The table below lists the minimum direct gaps of 15 crystals that contain chlorine, which we calculate with WC in FLEUR MaX-R8.1. The calculations start from crystal structures relaxed with PBEsol. We take the mean atomic mass directly from the formula rather than from the calculations.

```
crystal                     mean atomic mass (u)  minimum direct gap (eV)
LaBi2ClO4 (P4/mmm)                          82.0                     1.50
Ba2NCl (R-3m)                               81.0                     0.90
YBi2ClO4 (P4/mmm)                           75.8                     1.54
Cs4ZnCl6 (Im-3m)                            73.6                     4.20
CsRbCl2 (P-3m1)                             72.3                     5.00
SrLa2P2Cl2 (Cc)                             71.2                     1.06
CsCdCl3 (cubic perovskite)                  70.3                     2.24
Cs2GeSnCl6 (P4/mmm)                         67.0                     0.21
Rb2PtCl6 (Fm-3m)                            64.3                     1.82
LaCl3 (P6_3/m)                              61.3                     3.98
Ca2SbCl (P3m1)                              59.3                     1.41
KCdCl3 (cubic perovskite)                   51.6                     2.51
Na2PtCl6 (Fm-3m)                            50.4                     1.56
LiCl (rock salt)                            21.2                     6.35
Li4PCl (R-3m)                               15.7                     0.69
```

The minimum direct gap is largest for LiCl, at 6.35 eV, and smallest for Cs2GeSnCl6, at 0.21 eV. We find no clear connection between the mean atomic mass and the minimum direct gap of these crystals. A close match in mean atomic mass, 72.3 u for CsRbCl2 and 71.2 u for SrLa2P2Cl2, comes here with a clear gap in minimum direct gap, 5.00 eV against 1.06 eV.